## Effective hole mass and minimum direct gap for a set of crystals of four elements

Listed below are 11 crystals of four elements, each with its effective hole mass and minimum direct gap, all calculated with r2SCAN as implemented in VASP 6.6.1.

```
crystal      structure  hole mass (mₑ)  minimum direct gap (eV)
Al2GaIn2As5        R3m           0.167                     0.61
Y3AgAs2Te2       P-4m2           0.951                     1.57
Li2TaNbO6          R-3           1.709                     3.44
Lu2YAlN4           R3m           0.394                     1.56
Cd4Bi6ICl           C2           0.275                     0.77
ZrHf2Ti2O10        R3m           0.719                     2.32
Ba2CaSn3O9       P-3m1           1.044                     2.14
K2LiVS4           Fddd           1.988                     1.83
LaSc2SbO6          R32           1.682                     1.34
MgZn2Cd2Te5        R3m           0.304                     1.29
MgZn4SeS4          R3m           0.457                     2.22
```

At the extremes of the table are K2LiVS4, whose effective hole mass of 1.988 mₑ is the largest effective hole mass listed, and Al2GaIn2As5, whose effective hole mass of 0.167 mₑ is the smallest effective hole mass. The effective hole mass and the minimum direct gap rise together in most cases, though not in every pair of crystals. LaSc2SbO6 departs from this tendency. Its effective hole mass is larger than that of MgZn4SeS4 (1.682 mₑ against 0.457 mₑ), yet its minimum direct gap is smaller (1.34 eV against 2.22 eV). The comparison of K2LiVS4 with ZrHf2Ti2O10 likewise departs from the trend. Here K2LiVS4 exhibits the larger effective hole mass (1.988 mₑ versus 0.719 mₑ), yet its minimum direct gap of 1.83 eV is smaller than the 2.32 eV found for ZrHf2Ti2O10.